### Elastic constant C44, minimum direct gap and elastic constant C13 of crystals that contain oxygen

Values of elastic constant C44, minimum direct gap and elastic constant C13 for 7 crystals that contain oxygen are given below. They were calculated with SIESTA at the RPBE level.

| crystal | C44 (GPa) | minimum direct gap (eV) | C13 (GPa) |
|---|---|---|---|
| Al2O3 (R-3c) | 135.58 | 5.711 | 102 |
| SiO2 (rutile) | 228.41 | 4.670 | 165 |
| ZrO2 (P4_2/mnm) | 91.87 | 3.452 | 131 |
| TaNbAg2O6 (R3) | 23.68 | 2.248 | 83 |
| Cs2TaNbO6 (P4/mmm) | 108.72 | 1.341 | 79 |
| In2O3 (R-3c) | 51.65 | 0.845 | 85 |
| GaInCu2O4 (P-3m1) | 13.84 | 0.709 | 78 |

The highest elastic constant C13 is found for SiO2, with 165 GPa. The lowest is found for GaInCu2O4, with 78 GPa. The minimum direct gap and the elastic constant C13 tend to increase together in this table. An exception: Al2O3 has a larger minimum direct gap than SiO2 (5.711 eV against 4.670 eV), yet its elastic constant C13 of 102 GPa is lower than the 165 GPa of SiO2.